This data set lists the density, mean nearest-neighbour distance and net spin moment per atom of 9 crystals of three elements, all calculated with PBE in VASP. With PBE, calculated volumes are usually a little larger than the measured values, so the densities come out slightly low.

| crystal | structure | density (g/cm³) | mean nearest-neighbour distance (Å) | net moment per atom (μB) |
|---|---|---|---|---|
| K2CoF4 | I4/mmm | 3.14 | 2.215 | 0.00 |
| Zr3VN4 | Pm-3m | 6.83 | 2.262 | 0.00 |
| Ti3V2Si3 | P6_3/mcm | 4.75 | 2.536 | 0.00 |
| Fe2SeS | P2_1/m | 6.02 | 2.328 | 0.00 |
| Co3AlB | Pm-3m | 6.68 | 2.038 | 0.21 |
| HfCrN | Cmmm | 10.82 | 2.050 | 0.24 |
| MnZnTe2 | P312 | 6.48 | 2.875 | 1.11 |
| Al2Ga2Fe7 | P-6m2 | 6.80 | 2.404 | 1.31 |
| Fe5Pt2Ru | Cmmm | 12.21 | 2.625 | 1.67 |

As a rule, though not without exceptions, the crystals whose net spin moment per atom is larger are also those whose density is higher. An example that runs the other way is MnZnTe2, whose net spin moment per atom of 1.11 μB is larger than the 0.00 μB of Zr3VN4, while its density, 6.48 g/cm³, is lower than the 6.83 g/cm³ found for Zr3VN4.

A further exception is Al2Ga2Fe7, which has a larger net spin moment per atom than HfCrN (1.31 μB against 0.24 μB), yet its density, at 6.80 g/cm³, is lower than that of HfCrN, which is 10.82 g/cm³. The 3 crystals that contain iron have a mean net spin moment per atom of 0.99 μB, compared with 0.26 μB for the rest.